Maximum atomic spin moments of crystals of four elements

In the following table, 12 crystals of four elements are compared by their maximum atomic spin moments. These values come from calculations with r2SCAN in VASP. For the relaxation of the crystal structures, PBE+U was used, a different method from the one behind these values. It should be said that the mean atomic mass is taken from the formula and not from the calculations.

```
crystal	structure	mean atomic mass (u)	max. spin moment of an atom (μB)
LiFeHgF6	P-31c	41.9	4.27
Na3Li2CoF8	R-3m	21.0	3.22
SrMnZnF6	P-31c	35.8	4.62
K2CoAs2O7	P-42_1m	33.2	2.67
Li2V3NiO8	P31c	25.2	1.05
Mn3GaCu3O8	C2/m	36.9	3.61
Ti2FeAs2O10	P2_1/c	30.8	3.68
Lu2Mn2BiO7	Cmc2_1	65.1	4.13
Sr3Mn2SbO8	Pmm2	44.5	3.42
Tl2CoSiO4	Pc	70.0	2.65
Mn3CrP4O16	Pm	24.9	3.79
Mn2InBiO6	R3	53.0	4.28
```

SrMnZnF6 has the largest maximum atomic spin moment in the table (4.62 μB), while the smallest maximum atomic spin moment belongs to Li2V3NiO8 (1.05 μB). No clear tendency links the maximum atomic spin moment to the mean atomic mass in these results. A mean maximum atomic spin moment of 3.98 μB is found for the 6 crystals that contain manganese, while the other crystals have a mean of 2.92 μB.